Computed elastic constant C12, elastic constant C11 and volume per atom of crystals of space group R3m

I calculated the elastic constant C12, elastic constant C11 and volume per atom of 12 crystals of space group R3m with PET-MAD-S 1.6+D3(BJ) in UPET. The results are in the table.

<table>
<tr><th>crystal</th><th>C12 (GPa)</th><th>C11 (GPa)</th><th>volume per atom (Å³)</th></tr>
<tr><td>MoTeSe</td><td>27.55</td><td>151</td><td>22.7</td></tr>
<tr><td>Zn2BeHg2Te5</td><td>30.29</td><td>73</td><td>29.5</td></tr>
<tr><td>Zn4Te3Se</td><td>34.10</td><td>91</td><td>26.5</td></tr>
<tr><td>Cd7Se3S4</td><td>50.26</td><td>79</td><td>26.4</td></tr>
<tr><td>In5As2P3</td><td>44.89</td><td>106</td><td>26.4</td></tr>
<tr><td>MoSe2</td><td>26.27</td><td>165</td><td>20.6</td></tr>
<tr><td>Hg7Se3S4</td><td>46.94</td><td>70</td><td>27.2</td></tr>
<tr><td>InBiTeSe2</td><td>57.74</td><td>47</td><td>28.9</td></tr>
<tr><td>Al3GaSbAs3</td><td>40.07</td><td>117</td><td>24.1</td></tr>
<tr><td>KGaTeS</td><td>16.90</td><td>48</td><td>33.7</td></tr>
<tr><td>ZrSiC2</td><td>76.07</td><td>278</td><td>13.3</td></tr>
<tr><td>BiSb3Te5Se</td><td>20.58</td><td>65</td><td>32.2</td></tr>
</table>

In most cases, the crystal with the larger volume per atom has the lower elastic constant C11. Compare BiSb3Te5Se with InBiTeSe2: volume per atom 32.2 Å³ against 28.9 Å³, elastic constant C11 65 GPa against 47 GPa. The volume per atom of BiSb3Te5Se is larger, and still its elastic constant C11 is higher. For the 6 crystals that contain tellurium, the volume per atom averages 28.9 Å³. The remaining crystals average 23.0 Å³.